# The minimum direct gaps of crystals of four elements

The unnamed code was used with HSE06+D4 to calculate the minimum direct gaps of 6 crystals of four elements. The table gives the results. Before these calculations, the structures had been relaxed with PBE. The mean atomic mass was worked out from the formula. The calculations did not produce it.

```
crystal,minimum direct gap (eV),mean atomic mass (u)
MgAlInO4 (R3m),4.263,32.9
AlInCu2O4 (P-3m1),3.171,41.6
AlGaIn2O6 (Cm),3.055,42.2
GaCuSiO4 (Cc),2.251,32.2
AlCuSeS (R3m),1.175,50.4
ZnHg2SeS2 (P3m1),0.430,101.6
```

MgAlInO4 has the largest minimum direct gap in the table, at 4.263 eV. ZnHg2SeS2 has the smallest, at 0.430 eV. The minimum direct gap tends to fall as the mean atomic mass rises. It is mostly smaller where the mean atomic mass is higher. AlInCu2O4 is an exception. Its mean atomic mass is higher than that of GaCuSiO4, 41.6 u against 32.2 u. Yet its minimum direct gap is larger, 3.171 eV against 2.251 eV.